# Calculated densities of states near the Fermi level of crystals that contain gallium

The table lists the densities of states near the Fermi level of 13 crystals that contain gallium, calculated with r2SCAN+D3(BJ) in GPAW. Of the quantities in the table, the mean atomic mass alone is fixed by the formula and is not a calculated result.

```
crystal       structure  mean atomic mass (u)  DOS within 0.2 eV of the Fermi level (states/eV per atom)
GaTe        zinc blende                    99                                                      0.863
GaAgTeSe            R3m                    96                                                      0.673
NaGaS2            P-6m2                    39                                                      0.608
GaAs          rock salt                    72                                                      0.522
GaIn2Se4           P3m1                    88                                                      0.430
GaIn2Se2S2         P3m1                    74                                                      0.430
GaIn2SeS3          P3m1                    68                                                      0.424
GaIn2S4            P3m1                    61                                                      0.413
GaAg          CsCl type                    89                                                      0.346
AgGaS2            P-6m2                    60                                                      0.342
GaSbTeSe2          C2/m                    95                                                      0.278
GaSe          NiAs type                    74                                                      0.269
GaSbTeSe2            Cm                    95                                                      0.104
```

- A comparison of the mean atomic mass and density of states near the Fermi level columns reveals no consistent trend.
- A similar mean atomic mass does not imply a similar density of states near the Fermi level: GaAgTeSe and GaSbTeSe2 (C2/m) agree closely in mean atomic mass (96 u and 95 u), yet their densities of states near the Fermi level are 0.673 states/eV per atom and 0.278 states/eV per atom.
- No crystal in the table exceeds the density of states near the Fermi level of GaTe (0.863 states/eV per atom), and none falls below that of GaSbTeSe2 (Cm) (0.104 states/eV per atom).